Calculated maximum atomic spin moment and density of states near the Fermi level for point defects in crystals that contain iron

Logged here are 9 point defects in crystals that contain iron with their maximum atomic spin moment and density of states near the Fermi level, computed at the PBEsol level using GPAW 26.7.0 with local orbitals.

```
crystal	crystal structure	defect	max. spin moment of an atom (μB)	DOS within 0.4 eV of the Fermi level (states/eV per atom)
AlFe2O4	spinel	Ge-doped, cell of 28 atoms	3.69	0.4
Fe2O3	R-3c	Pb-doped, cell of 40 atoms	3.38	0.8
Fe2TeO6	P4_2/mnm	8.33% P	2.74	0.5
FeCo	CsCl type	Co-on-Fe antisite, cell of 32 atoms	2.63	0.9
FeCo2Si	Heusler	Al-doped, cell of 32 atoms	2.58	1.1
Fe2CoPt	P-6m2	25% Al	2.45	1.2
Fe	R-3m	11.1% Co, +4.5% biaxial strain in the (111) plane	2.38	0.8
FeCo2	P-3m1	11.1% Pt	2.29	1.2
Fe2B	I4/mcm	Fe-on-B antisite, cell of 24 atoms	1.57	1.0
```

Where the density of states near the Fermi level is higher, the maximum atomic spin moment is mostly smaller, though not in every case. Compare Fe2CoPt with 25% Al and the Fe-on-B antisite in Fe2B. Although Fe2CoPt with 25% Al has the higher density of states near the Fermi level (1.2 states/eV per atom, with 1.0 states/eV per atom for the Fe-on-B antisite in Fe2B), its maximum atomic spin moment is larger, at 2.45 μB against 1.57 μB. Averaged over the 3 crystals that contain oxygen, the density of states near the Fermi level is 0.6 states/eV per atom. For the remainder the average is 1.0 states/eV per atom.